Using VASP with r2SCAN+D4, we computed the ionisation energy, electron affinity and band gap of 8 sheets that contain antimony. The results are listed in the table. Before these calculations, all structures had been relaxed with r2SCAN+D3(BJ).

| crystal | form | ionisation energy (eV) | electron affinity (eV) | band gap (eV) |
|---|---|---|---|---|
| Sb2Se3 | 3 layers | 5.257 | 4.88 | 0.38 |
| BiSb5Te9 | 2 layers | 4.931 | 4.27 | 0.66 |
| BiSbTe3 | 2 layers | 5.048 | 4.32 | 0.73 |
| Sb4Te3Se3 | single layer | 5.241 | 4.46 | 0.78 |
| BiSbTeSe2 | 2 layers | 5.624 | 4.70 | 0.92 |
| BiSbTe2Se | single layer | 5.297 | 4.35 | 0.95 |
| InSbS | single layer | 5.550 | 3.39 | 2.16 |
| SbBr3 | 4 layers | 6.867 | 3.93 | 2.94 |

When the crystals were compared, those with a higher ionisation energy mostly also had a larger band gap. The trend was broken by Sb2Se3 and BiSbTe3: although the ionisation energy of Sb2Se3 (5.257 eV) was higher than that of BiSbTe3 (5.048 eV), its band gap (0.38 eV) was smaller than that of BiSbTe3 (0.73 eV). Splitting the table into the 5 crystals that contain tellurium and the rest gave a mean ionisation energy of 5.228 eV for the first group and 5.891 eV for the second.